# Table of Fermi velocity and maximum atomic spin moment for crystals of space group Pmmm

The following table collects the calculated Fermi velocity and maximum atomic spin moment of 6 crystals of space group Pmmm. The calculations were carried out in CP2K at the LDA level. The geometries on which these values rest were obtained by relaxation with PBEsol. Unlike the other columns, the mean atomic mass is obtained from the formula and not from calculation.

```
crystal  mean atomic mass (u)  mean Fermi velocity (×10⁵ m/s)  max. spin moment of an atom (μB)
MnCoNi2                 57.81                            2.26                              2.81
MnFeNi2                 57.04                            2.38                              2.48
Co3Ag                   71.17                            2.80                              1.70
ScCoH2                  26.48                            2.90                              0.00
ScCrH2                  24.74                            3.26                              2.53
FeCo3                   58.16                            3.28                              2.58
```

With respect to the Fermi velocity, the extremes are FeCo3 at 3.28 ×10⁵ m/s and MnCoNi2 at 2.26 ×10⁵ m/s. The mean atomic mass gives no reliable indication of the Fermi velocity in this set. With almost equal mean atomic mass, at 57.81 u for MnCoNi2 and 58.16 u for FeCo3, the two crystals differ distinctly in Fermi velocity, at 2.26 ×10⁵ m/s and 3.28 ×10⁵ m/s respectively.